I've put the mean nearest-neighbour distance and formation energy of 9 crystals that contain aluminium into the table below. The figures come from PET-OMAD-S calculations run in UPET.

```
crystal,structure,mean nearest-neighbour distance (Å),formation energy (eV/atom)
ScAl2N3,Cm,1.92,-1.5128
Al3Ga2InN6,P3m1,1.93,-0.8959
Al2PN,R3m,2.03,-0.6943
YAlInP3,I4mm,2.58,-0.5643
TaNbAl6,P4/mmm,2.71,-0.3653
GaAlAs2,R-3m,2.63,-0.1260
AlInAs2,P3m1,2.51,-0.1155
TaAl,P3m1,2.83,-0.0319
AlGe,Cmmm,2.82,0.1486
```

Of all the crystals here, AlGe has the highest formation energy (0.1486 eV/atom) and ScAl2N3 the lowest (-1.5128 eV/atom). There is a general tendency for the formation energy to be higher where the mean nearest-neighbour distance is larger. TaNbAl6 has a larger mean nearest-neighbour distance than AlInAs2 (2.71 Å against 2.51 Å), but its formation energy, -0.3653 eV/atom, is lower than that of AlInAs2, -0.1155 eV/atom.